We ran SevenNet-0 calculations in SevenNet for 16 crystals that contain titanium and report their densities in the following table. The column with the mean atomic mass needs no calculation, since the formula fixes it.

| crystal | structure | mean atomic mass (u) | density (g/cm³) |
|---|---|---|---|
| TiPtSiGe | Pm | 85.92 | 8.71 |
| TiSnPb2S6 | Pmm2 | 77.33 | 4.93 |
| Ti2Ta2Nb2C3 | C2/m | 75.50 | 9.00 |
| TiWC2 | P4/mmm | 63.93 | 10.30 |
| TiCo3Cu4 | P3m1 | 59.86 | 8.33 |
| La3Ti2N3O4 | I-4m2 | 51.54 | 6.34 |
| Ti2Co21B6 | Fm-3m | 48.21 | 8.10 |
| BaSrZrTiO6 | F-43m | 46.00 | 5.52 |
| ZrTiS4 | P2_1 | 44.56 | 3.89 |
| ZrTiVN3 | P-3m1 | 38.68 | 6.26 |
| TiCoNiSi6 | P3m1 | 37.11 | 4.33 |
| TiNbO4 | I-4m2 | 34.13 | 4.47 |
| TiZnO3 | R-3 | 32.25 | 5.01 |
| Ti3Zn2O8 | R-3m | 30.95 | 4.45 |
| TiO2 | Pbcn | 26.62 | 4.21 |
| LiTiO2 | R-3m | 21.70 | 3.91 |

The density and the mean atomic mass broadly follow each other in this table: where one is higher, the other is mostly higher. Against the tendency, the mean atomic mass of Ti2Co21B6 is lower than that of TiSnPb2S6 (48.21 u against 77.33 u), even though Ti2Co21B6 has the higher density (8.10 g/cm³ against 4.93 g/cm³). Comparing TiSnPb2S6 with Ti2Co21B6, the heavier atoms belong to TiSnPb2S6, but so does the larger volume per atom (26.070 Å³ against 9.884 Å³). Density is mean atomic mass over volume per atom, and here the volume wins, so TiSnPb2S6 is the less dense of the two. Averaged over the 7 crystals that contain oxygen, the density is 4.84 g/cm³. For the rest it is 7.09 g/cm³.